## Crystals that contain tantalum: minimum optical phonon frequency and elastic constant C12

The table lists the minimum optical phonon frequency and elastic constant C12 of 11 crystals that contain tantalum, calculated with PET-MAD-S 1.6 in UPET. The mean atomic mass was obtained from the formula and is not an output of the runs.

\begin{tabular}{lrrr}
\hline
crystal & min. optical phonon at Γ (cm⁻¹) & mean atomic mass (u) & C12 (GPa) \\
\hline
Ti6Ta (I4/mmm) & 70.0 & 66.9 & 137.28 \\
TaNb6P7 (P-6m2) & 64.6 & 68.2 & 96.69 \\
TaNb6C7 (R-3m) & 62.2 & 58.7 & 124.31 \\
Ta4Cu3 (P6/mmm) & 110.3 & 130.6 & 125.56 \\
Hf2TaNbC4 (P4/mmm) & 93.6 & 84.9 & 189.39 \\
Sc2TaVO8 (I-4) & 90.3 & 37.5 & 189.66 \\
TiTaZnPt (P4mm) & 78.5 & 122.3 & 206.94 \\
TiTaMo2 (Heusler) & 177.4 & 105.2 & 133.82 \\
TaWO4 (I-4m2) & 76.2 & 71.5 & 113.05 \\
TiTaAl2 (P3m1) & 17.5 & 70.7 & 199.26 \\
ZrTaNb4N6 (P3m1) & 76.6 & 60.7 & 161.84 \\
\hline
\end{tabular}

The elastic constant C12 ranges from 96.69 GPa for TaNb6P7 to 206.94 GPa for TiTaZnPt. Sorting the rows by minimum optical phonon frequency leaves the elastic constant C12 without any recognisable pattern.